# Overview of the calculated defect formation energy, outward shift of the neighbours and maximum shift of a host atom of scandium vacancies

The defect formation energy, outward shift of the neighbours and maximum shift of a host atom reported here for 8 scandium vacancies are calculated values. They were obtained with SevenNet, using SevenNet-l3i5.

\begin{tabular}{lrrrrr}
\hline
crystal & crystal structure & defect & defect formation energy (eV) & mean outward shift of neighbours (Å) & max. shift of a host atom (Å) \\
\hline
ScPd6Sb & P4/mmm & Sc vacancy, cell of 31 atoms & 4.03 & 0.002 & 0.03 \\
MgSc7 & P-6m2 & Sc vacancy (site 3 of 3), cell of 23 atoms & 1.80 & -0.015 & 0.06 \\
ScAuSi & P-6m2 & Sc vacancy (site 2 of 2), cell of 23 atoms & 2.00 & -0.039 & 0.06 \\
Sc2AlInN4 & Cm & Sc vacancy (site 2 of 2), cell of 31 atoms & 7.11 & 0.146 & 0.16 \\
Sc7AlN8 & C2/m & Sc vacancy (site 1 of 4), cell of 31 atoms & 8.08 & 0.138 & 0.18 \\
ScInN2 & R-3m & Sc vacancy, cell of 27 atoms & 5.94 & 0.181 & 0.19 \\
ScTaFeCo & P4mm & Sc vacancy, cell of 31 atoms & 2.89 & -0.043 & 0.22 \\
Sc3Al2N5 & C2/m & Sc vacancy (site 1 of 2), cell of 29 atoms & 7.53 & 0.136 & 0.27 \\
\hline
\end{tabular}

The outward shifts of the neighbours and defect formation energies in the table are broadly correlated: crystals with a larger outward shift of the neighbours mostly show a higher defect formation energy. One deviation from the trend is found when the Sc vacancy in MgSc7 is compared with the Sc vacancy in ScTaFeCo: with a larger outward shift of the neighbours (-0.015 Å against -0.043 Å), the Sc vacancy in MgSc7 nevertheless has a defect formation energy that is lower (1.80 eV against 2.89 eV). The largest outward shift of the neighbours in the table is found for the Sc vacancy in ScInN2, at 0.181 Å, and the smallest for the Sc vacancy in ScTaFeCo, at -0.043 Å.

The defects are neutral, and their energies refer to atoms exchanged with the pure elements.